Below are the lattice parameter c and maximum zone-centre phonon frequency without LO shift of 6 crystals of space group Amm2 that contain germanium, all calculated with PBE using the unnamed plane-wave code.

| crystal | c (Å) | max. phonon at Γ, no LO shift (cm⁻¹) |
|---|---|---|
| GePN3 | 8.078 | 1066 |
| VGe2SbO6 | 7.701 | 871 |
| W2Si3Ge | 7.969 | 408 |
| WMoSi3Ge | 7.968 | 402 |
| Pd4Pt2Si2Ge | 6.771 | 380 |
| Ti3CoPd2Ge3 | 6.381 | 276 |

The maximum zone-centre phonon frequency without LO shift and the lattice parameter c tend to move together in this set: crystals with a higher maximum zone-centre phonon frequency without LO shift usually have a larger lattice parameter c. Against this trend, VGe2SbO6 has a lattice parameter c of 7.701 Å, which is smaller than the 7.969 Å of W2Si3Ge, although its maximum zone-centre phonon frequency without LO shift of 871 cm⁻¹ is higher than the 408 cm⁻¹ of W2Si3Ge. The highest maximum zone-centre phonon frequency without LO shift in the table belongs to GePN3 (1066 cm⁻¹), the lowest to Ti3CoPd2Ge3 (276 cm⁻¹).